Bulk modulus, shear modulus and mean nearest-neighbour distance of crystals that contain silicon

We calculated the bulk modulus, shear modulus and mean nearest-neighbour distance of 10 crystals that contain silicon at the PET-OMat-S+D3(BJ) level with UPET 0.3.1. The values are listed in the table below. The mean atomic mass listed in the table is not a calculated quantity but follows directly from the chemical formula.

| crystal | bulk modulus (GPa) | mean atomic mass (u) | shear modulus (GPa) | mean nearest-neighbour distance (Å) |
|---|---|---|---|---|
| Si5CN8 (I-4) | 273.55 | 18.9 | 176.86 | 1.6436 |
| WMoSi4 (P2) | 225.60 | 65.4 | 146.41 | 2.5379 |
| WMo2Si6 (C222) | 223.28 | 60.5 | 148.33 | 2.5350 |
| Ge2SiN4 (P2_1/m) | 196.44 | 32.8 | 87.34 | 1.7794 |
| CdSiN2 (R3m) | 145.25 | 42.1 | 61.95 | 1.8368 |
| Mg2SiSnN4 (Aem2) | 143.38 | 31.4 | 75.67 | 1.8639 |
| Si2Ge3Sn (Imm2) | 65.26 | 65.5 | 42.02 | 2.4319 |
| Cu2HgSiTe4 (Ama2) | 54.33 | 108.3 | 19.12 | 2.5825 |
| SiGe5P8 (Cc) | 47.60 | 45.6 | 26.93 | 2.2957 |
| SiS2 (Ibam) | 18.04 | 30.7 | 12.08 | 2.1395 |

The values of shear modulus span the interval between 12.08 GPa, for SiS2, and 176.86 GPa, for Si5CN8. There is a broad tendency for the shear modulus to increase with the bulk modulus: entries with a higher bulk modulus mostly show a higher shear modulus. WMoSi4 and WMo2Si6 depart from this trend: WMoSi4 has the higher bulk modulus (225.60 GPa against 223.28 GPa), yet its shear modulus is lower (146.41 GPa against 148.33 GPa).